For 9 crystals that contain phosphorus, we calculated the minimum direct gap and effective electron mass with rev-vdW-DF2 as implemented in CP2K. The calculations used structures that had previously been relaxed with PBE. The mean atomic mass follows from the formula alone and does not come from the calculations.

| crystal | structure | minimum direct gap (eV) | mean atomic mass (u) | electron mass (mₑ) |
|---|---|---|---|---|
| Ga3As2P | Cm | 0.40 | 65.00 | 0.03 |
| Ga4P3N | P-4m2 | 0.41 | 48.23 | 0.07 |
| Li3Bi2PS6 | P-3m1 | 0.54 | 55.18 | 0.25 |
| Al6PN5 | Cm | 0.75 | 21.91 | 0.31 |
| Al3GaIn2P2N4 | P1 | 1.41 | 41.52 | 0.16 |
| AgPS3 | C2/m | 1.64 | 47.00 | 1.38 |
| LiPS3 | C2/m | 2.06 | 26.82 | 1.79 |
| NaPS3 | C2/m | 2.07 | 30.03 | 1.70 |
| BaNa2MgPNO8 | P3 | 4.52 | 27.18 | 0.57 |

BaNa2MgPNO8 shows the largest minimum direct gap, 4.52 eV. At the other end, Ga3As2P has the smallest minimum direct gap, 0.40 eV. There is a tendency for the effective electron mass to be larger where the minimum direct gap is larger. The tendency does not hold for BaNa2MgPNO8 and LiPS3. Although BaNa2MgPNO8 has a larger minimum direct gap, 4.52 eV compared with 2.06 eV, its effective electron mass of 0.57 mₑ is smaller than the 1.79 mₑ of LiPS3.